# The outward shift of the neighbours and maximum shift of a host atom of point defects in crystals that contain zinc, calculated

For 16 point defects in crystals that contain zinc, the table shows outward shift of the neighbours and maximum shift of a host atom. These are results of PET-MAD-S 1.6 calculations run in UPET 0.3.1.

```
crystal	crystal structure	defect	mean outward shift of neighbours (Å)	max. shift of a host atom (Å)
ZnAlGaSe4	I-4	Ga-on-Al antisite, cell of 35 atoms	0.02	0.03
ZnAg6Sn	Pmm2	Ag-on-Sn antisite, cell of 32 atoms	-0.03	0.04
CaZnO2	P3m1	O vacancy (site 5 of 6), cell of 35 atoms	0.00	0.05
Zn2SeS	P-4m2	S-on-Se antisite, cell of 32 atoms	-0.08	0.08
CaHfZnIr	F-43m	Ir-on-Zn antisite, cell of 32 atoms	-0.04	0.11
ZnS	zinc blende	S-on-Zn antisite, cell of 32 atoms	0.13	0.15
BaZn2As2	I4/mmm	Zn-on-As antisite, cell of 25 atoms	-0.11	0.18
Zn2HgSeS2	P3m1	Zn vacancy (site 1 of 4), cell of 35 atoms	-0.04	0.27
MgZnTe2	P3m1	Mg vacancy, cell of 35 atoms	-0.24	0.27
ZnCdTe2	P3m1	Zn vacancy, cell of 35 atoms	-0.11	0.30
Zn2Hg3Te4Se	R3m	Zn vacancy (next to 4 Te), cell of 29 atoms	-0.12	0.33
CaZn2SbAs	P3m1	Sb vacancy, cell of 29 atoms	-0.34	0.39
Zn4HgAs3	P4/mmm	As-on-Hg antisite, cell of 32 atoms	-0.32	0.60
Zn2Hg2Te3S	Pm	Te vacancy (site 2 of 3), cell of 31 atoms	-0.48	0.90
Zn4Te2SeS	P3m1	Te vacancy (site 1 of 2), cell of 31 atoms	-0.14	1.10
ZnHg2Te3	Cm	Te vacancy (site 3 of 6), cell of 23 atoms	-0.12	1.41
```

The smallest maximum shift of a host atom is that of the Ga-on-Al antisite in ZnAlGaSe4, 0.03 Å. The largest is that of the Te vacancy in ZnHg2Te3, 1.41 Å. Crystals with a larger maximum shift of a host atom mostly have a smaller outward shift of the neighbours. Not every pair follows the tendency. The Te vacancy in ZnHg2Te3 has a larger maximum shift of a host atom than the Sb vacancy in CaZn2SbAs (1.41 Å and 0.39 Å), but its outward shift of the neighbours is larger (−0.12 Å and −0.34 Å). The same holds for the S-on-Zn antisite in ZnS compared with the Ag-on-Sn antisite in ZnAg6Sn. The maximum shift of a host atom of the S-on-Zn antisite in ZnS, 0.15 Å, is larger than the 0.04 Å of the Ag-on-Sn antisite in ZnAg6Sn, yet its outward shift of the neighbours, 0.13 Å, is larger than −0.03 Å. Mean maximum shift of a host atom: 0.72 Å for the 6 crystals that contain tellurium, 0.19 Å for the rest.